Calculated surface energy and work function of films with (110) faces

For each of 9 films with (110) faces, the table shows the surface energy and work function. These figures were computed with PBEsol, using VASP.

| crystal | crystal structure | film | surface energy (J/m²) | work function (eV) |
|---|---|---|---|---|
| Zr2CN(110) | P4/mmm | 13.8 Å | 1.7 | 3.1 |
| CoCu2(110) | C2/m | 7.1 Å | 2.2 | 4.3 |
| Al2CuRu(110) | Cmme | 6.4 Å | 1.9 | 4.7 |
| NbCoPb(110) | half-Heusler | 8.5 Å | 2.0 | 4.3 |
| TiFe(110) | CsCl type | 12.4 Å | 2.8 | 4.5 |
| FeCo(110) | CsCl type | 6.0 Å | 2.6 | 5.0 |
| CuPd(110) | CsCl type | 10.5 Å | 1.7 | 5.1 |
| MnFe2Ni3(110) | Pmmm | 8.1 Å | 2.4 | 4.9 |
| W3Mo4(110) | C2/m | 8.6 Å | 3.5 | 4.5 |

The work function ranges from 3.1 eV for Zr2CN(110) to 5.1 eV for CuPd(110). No clear trend links the work functions to the surface energies in these data.